Volume per atom and maximum zone-centre phonon frequency without LO shift for a set of crystals that contain indium

We calculated the volume per atom and maximum zone-centre phonon frequency without LO shift for 9 crystals that contain indium and collected the results in the table below. The method was PBEsol, and the program was VASP. The mean atomic mass depended only on the formula, so it was not part of the calculated results.

| crystal | structure | volume per atom (Å³) | mean atomic mass (u) | max. phonon at Γ, no LO shift (cm⁻¹) |
|---|---|---|---|---|
| YIn3 | Cu3Au type | 23.8 | 108 | 166.31 |
| InNi | P6/mmm | 16.8 | 87 | 249.06 |
| GaIn4Sb2P3 | R3m | 27.8 | 87 | 311.90 |
| Al5InAs6 | Pmm2 | 23.7 | 58 | 374.92 |
| AlGa3InP5 | R3m | 21.2 | 51 | 450.33 |
| ScInO2 | P6_3/mmc | 14.2 | 48 | 592.19 |
| NaInCl4 | R-3m | 23.7 | 47 | 305.84 |
| Sc2Ga2InN5 | C2/m | 10.8 | 41 | 644.99 |
| Sc2Al3InN6 | P-3m1 | 10.0 | 31 | 733.81 |

The maximum zone-centre phonon frequency without LO shift was highest for Sc2Al3InN6 at 733.81 cm⁻¹ and lowest for YIn3 at 166.31 cm⁻¹. As a rule, a higher mean atomic mass went along with a lower maximum zone-centre phonon frequency without LO shift in this table. The rule was a tendency, and it had exceptions.

Not all crystals followed this. Compared with NaInCl4, Al5InAs6 had a higher mean atomic mass, 58 u against 47 u, and still a higher maximum zone-centre phonon frequency without LO shift, 374.92 cm⁻¹ against 305.84 cm⁻¹. The mean maximum zone-centre phonon frequency without LO shift was 657.00 cm⁻¹ for the 3 crystals that contain scandium and 309.73 cm⁻¹ for all the others.